Below are the Debye temperature, elastic constant C13 and elastic constant C33 of 11 crystals that contain gallium. All values come from calculations with PET-OMAD-S in UPET.

```
crystal    structure  elastic Debye temperature (K)  C13 (GPa)  C33 (GPa)
GaInS3           R32                          300.9       52.1      127.9
Al2GaInP4      P-42m                          393.6       60.2      109.1
GaB2SbAs2       P3m1                          400.5       44.2      205.9
GaBN2            R3m                          822.0      112.7      644.0
YAlGaN3         P3m1                          529.9       90.2      424.5
GaInSe3     P6_3/mmc                          194.5       38.5       97.7
Ga2HgTe4         I-4                          171.3       24.2       48.4
ScGaN2          R-3m                          629.5      106.8      412.9
YScGaN3         P3m1                          515.8       92.6      365.9
Ga3InP4        P-4m2                          354.9       57.1      109.5
AlGaSbAs         R3m                          283.7       30.5      109.8
```

The Debye temperature ranges from 171.3 K for Ga2HgTe4 to 822.0 K for GaBN2. Taken over the whole table, a higher elastic constant C13 is mostly found together with a higher Debye temperature.

An exception is GaB2SbAs2 against Ga3InP4: GaB2SbAs2 has the higher Debye temperature of the two (400.5 K against 354.9 K), yet its elastic constant C13 of 44.2 GPa is lower than that of Ga3InP4 (57.1 GPa). On average, the Debye temperature is 624.3 K for the 4 crystals that contain nitrogen and 299.9 K for the rest.